# Table of crystals of three elements with their effective hole mass and minimum direct gap

For 11 crystals of three elements, the table gives the effective hole mass and minimum direct gap that LDA calculations in Elk yield. PBEsol provides the relaxed crystal structures that these calculations start from.

| crystal | hole mass (mₑ) | minimum direct gap (eV) |
|---|---|---|
| Ce2ZrO6 (P-3m1) | 2.112 | 1.856 |
| Ba3SeS2 (P-6m2) | 1.729 | 2.062 |
| YNbO4 (P-4m2) | 1.394 | 2.081 |
| TiSiC2 (P-4m2) | 1.169 | 0.296 |
| HfNiSi (half-Heusler) | 0.735 | 1.059 |
| ZrSiC2 (P6_3mc) | 0.692 | 0.831 |
| TiPtGe (half-Heusler) | 0.642 | 1.777 |
| ZnBeS2 (P-4m2) | 0.428 | 3.017 |
| SiSnC2 (R3m) | 0.410 | 2.181 |
| YAlN2 (P4/mmm) | 0.230 | 0.502 |
| AlBAs2 (P-4m2) | 0.215 | 0.601 |

In this table, the minimum direct gap and the effective hole mass show no clear relation. The smallest effective hole mass belongs to AlBAs2 (0.215 mₑ), the largest effective hole mass to Ce2ZrO6 (2.112 mₑ).